Computed mean nearest-neighbour distance, density of states near the Fermi level and surface energy of selected films with (11-20) faces

Below are the mean nearest-neighbour distance, density of states near the Fermi level and surface energy of 10 films with (11-20) faces, each obtained from a PBEsol calculation in the unnamed code.

| crystal | crystal structure | film | mean nearest-neighbour distance (Å) | DOS within 0.2 eV of the Fermi level (states/eV per atom) | surface energy (J/m²) |
|---|---|---|---|---|---|
| Sc3S2(11-20) | R-3m | 3.6 Å | 2.4841 | 1.464 | 1.28 |
| RuMo(11-20) | WC type | 6.8 Å | 2.5778 | 1.171 | 3.04 |
| RuW(11-20) | R-3m | 8.3 Å | 2.5830 | 0.941 | 3.04 |
| TaWMoP3(11-20) | P3m1 | 6.5 Å | 2.4049 | 0.878 | 2.68 |
| VGe2(11-20) | P6_222 | 4.0 Å | 2.4650 | 0.710 | 1.40 |
| Ta2N(11-20) | P-31m | 10.5 Å | 2.1074 | 0.565 | 3.52 |
| TaC(11-20) | WC type | 6.0 Å | 2.1071 | 0.493 | 2.86 |
| Hf4BiAsP2(11-20) | P-6m2 | 5.6 Å | 2.5277 | 0.414 | 1.75 |
| CoNiSi4(11-20) | R-3m | 7.5 Å | 2.2983 | 0.386 | 1.78 |
| In2AgAuO4(11-20) | P-6m2 | 6.6 Å | 2.0496 | 0.072 | 0.90 |

In most cases, the mean nearest-neighbour distance is larger where the density of states near the Fermi level is higher. TaWMoP3(11-20) runs against this: its density of states near the Fermi level is higher than that of Hf4BiAsP2(11-20) (0.878 states/eV per atom against 0.414 states/eV per atom), yet its mean nearest-neighbour distance is smaller (2.4049 Å against 2.5277 Å).